Computed values of density of states near the Fermi level and Fermi velocity for elemental crystals

Using WC in Elk, the density of states near the Fermi level and Fermi velocity were calculated for 9 elemental crystals, and these values make up the table below. These calculations start from crystal structures which had been relaxed with LDA beforehand.

| crystal | structure | DOS within 0.2 eV of the Fermi level (states/eV per atom) | mean Fermi velocity (×10⁵ m/s) |
|---|---|---|---|
| Ag | fcc | 0.3 | 14.4 |
| Au | fcc | 0.3 | 13.4 |
| As | Pm-3m | 0.4 | 16.8 |
| Sb | Pm-3m | 0.5 | 16.1 |
| Sn | Pm-3m | 0.5 | 13.5 |
| Fe | bcc | 0.9 | 4.4 |
| Fe | hcp | 1.1 | 3.9 |
| Fe | fcc | 1.5 | 3.9 |
| Ni | fcc | 1.6 | 3.0 |

The mean density of states near the Fermi level of the other crystals is 0.6 states/eV per atom, while the 3 that contain iron reach a mean of 1.2 states/eV per atom. In most cases, the crystals with a higher density of states near the Fermi level are the ones whose Fermi velocity is lower, so the two properties tend to change in opposite directions. When Sb and Au are compared, the tendency is reversed: Sb has the higher density of states near the Fermi level, 0.5 states/eV per atom against 0.3 states/eV per atom, yet its Fermi velocity is higher, 16.1 ×10⁵ m/s against 13.4 ×10⁵ m/s.